### Calculated estimated Vickers hardness and longitudinal speed of sound of crystals of space group R3m

For 14 crystals of space group R3m, the estimated Vickers hardness and longitudinal speed of sound were calculated with PET-OMat-S in UPET and are given in the table.

```
crystal,estimated Vickers hardness (GPa),longitudinal speed of sound (km/s)
In5Sb4P,2.8,3.49
GaIn4As3P2,4.3,4.28
AlGa4Sb2As3,4.8,4.40
Ga4InAs5,5.0,4.43
Si3Ge4Sn3,5.3,4.67
AlBSb2,5.5,4.78
Al2Ga3SbAs4,5.5,4.86
Ga8SbAs2P5,6.1,5.12
Si4Ge5Sn,6.6,5.38
Si5Sn2,6.2,5.70
Al5As4P,6.2,6.09
Al2Ga2InP5,6.6,6.14
Al4GaP5,7.3,7.39
Al2Ga2InN5,14.4,7.47
```

Of all entries, Al2Ga2InN5 has the highest longitudinal speed of sound, at 7.47 km/s, and In5Sb4P the lowest, at 3.49 km/s. Crystals with a higher estimated Vickers hardness mostly have a higher longitudinal speed of sound as well. Si4Ge5Sn and Al5As4P do not fit. The estimated Vickers hardness is higher for Si4Ge5Sn (6.6 GPa against 6.2 GPa), while the longitudinal speed of sound of Si4Ge5Sn is lower (5.38 km/s against 6.09 km/s). Averaged over the 5 crystals that contain antimony, the longitudinal speed of sound is 4.53 km/s. For the remaining crystals it is 5.73 km/s.